Using UPET with PET-MAD-S 1.6+D3(BJ), we calculated the maximum shift of a host atom and outward shift of the neighbours of 8 point defects in crystals that contain gallium. The table summarises these values.

| crystal | crystal structure | defect | max. shift of a host atom (Å) | mean outward shift of neighbours (Å) |
|---|---|---|---|---|
| GaCuSeS | I2_12_12_1 | S vacancy, cell of 31 atoms | 0.63 | 0.08 |
| Ga2TeSe | P3m1 | Se vacancy (site 3 of 4), cell of 47 atoms | 0.48 | -0.22 |
| Ga8Se5S3 | P3m1 | Se vacancy (site 2 of 5), cell of 47 atoms | 0.34 | -0.33 |
| Al2Ga2As3P | P-4m2 | Al-on-As antisite (next to 2 Al and 2 Ga), +0.5% biaxial strain in the (001) plane, cell of 32 atoms | 0.09 | 0.06 |
| GaInTeSe | P3m1 | Se-on-Te antisite (next to 3 Ga), cell of 32 atoms | 0.06 | -0.06 |
| Ga2In2Se3S | P3m1 | S-on-Se antisite (site 1 of 3), −0.5% biaxial strain in the (0001) plane, cell of 32 atoms | 0.02 | -0.02 |
| Al2Ga4As3P3 | P1 | Ga-on-Al antisite (next to 1 As and 3 P), cell of 36 atoms | 0.01 | 0.00 |
| Al3Ga2P5 | Imm2 | Ga-on-Al antisite (site 1 of 2), cell of 30 atoms | 0.00 | 0.00 |

Among these crystals, the S vacancy in GaCuSeS has the largest outward shift of the neighbours, at 0.08 Å, and the Se vacancy in Ga8Se5S3 the smallest outward shift of the neighbours, at -0.33 Å. In this table, the outward shift of the neighbours and the maximum shift of a host atom show no clear relation to each other.